**Computed densities of states near the Fermi level across crystals of space group R-3m**

The table lists densities of states near the Fermi level for 21 crystals of space group R-3m, calculated with WC in FLEUR. The crystal structures come from an earlier relaxation with PBE. The atomic mass column needs no calculation. Each value derives from the formula.

| crystal | mean atomic mass (u) | DOS within 0.2 eV of the Fermi level (states/eV per atom) |
|---|---|---|
| PdPt4 | 177.3 | 1.88 |
| Ni2PdPt | 104.7 | 1.57 |
| MgCu4O5 | 35.8 | 0.78 |
| Al4Ni2PtRu | 65.2 | 0.58 |
| MgSiSb2 | 74.0 | 0.55 |
| Al4Ni2IrRu | 64.8 | 0.55 |
| YZrS2 | 61.1 | 0.48 |
| Hf2W2C3 | 108.7 | 0.47 |
| TiW4 | 156.6 | 0.45 |
| FeNiSi4 | 37.8 | 0.43 |
| Zn4GaCdOs2 | 103.0 | 0.39 |
| TiTaB2 | 62.6 | 0.37 |
| TaNbC2 | 74.5 | 0.35 |
| Al3Ni | 34.9 | 0.32 |
| Hf5CN4 | 96.0 | 0.29 |
| ZrTaC2 | 74.0 | 0.26 |
| SnP3 | 52.9 | 0.24 |
| Al2PN | 24.7 | 0.21 |
| TaNbB2 | 73.9 | 0.20 |
| ZnPbTe2 | 131.9 | 0.19 |
| Zr4C3N | 51.9 | 0.17 |

The density of states near the Fermi level is highest for PdPt4, at 1.88 states/eV per atom, and lowest for Zr4C3N, at 0.17 states/eV per atom. In this set, mean atomic masses do not follow densities of states near the Fermi level in any clear way. Crystals that contain platinum (3 in the table) average 1.34 states/eV per atom in density of states near the Fermi level, against 0.37 states/eV per atom for the others.